The following table contains calculated electron affinity, ionisation energy and band gap for 11 sheets that contain tin. All calculations used r2SCAN+rVV10 and were run in VASP. The crystal structures had previously been relaxed with PBE+D3(BJ).

| crystal | form | electron affinity (eV) | ionisation energy (eV) | band gap (eV) |
|---|---|---|---|---|
| TiSn3Se8 | 2 layers | 5.910 | 6.3 | 0.4 |
| ZrSnS4 | 2 layers | 6.403 | 6.9 | 0.5 |
| HfSn2Se6 | 2 layers | 5.613 | 6.2 | 0.5 |
| GeSn2Se6 | single layer | 5.512 | 6.1 | 0.6 |
| Pt2SnSe6 | 2 layers | 4.801 | 5.4 | 0.6 |
| SnSe2 | 5 layers | 5.372 | 6.1 | 0.8 |
| SnPbI6 | single layer | 5.440 | 6.4 | 1.0 |
| ZrSnSe3S | single layer | 5.253 | 6.3 | 1.1 |
| PtSnS4 | single layer | 4.961 | 6.4 | 1.4 |
| MgSn2O3 | 2 layers | 3.242 | 4.8 | 1.6 |
| SnS2 | parallel, S over Sn | 5.409 | 7.1 | 1.6 |

The 6 crystals that contain selenium have a mean band gap of 0.7 eV, compared with 1.2 eV for the remainder. There is a general tendency for the electron affinity to decrease as the band gap increases. SnS2 and Pt2SnSe6 depart from this trend: SnS2 has the larger band gap (1.6 eV against 0.6 eV), yet its electron affinity is larger (5.409 eV against 4.801 eV).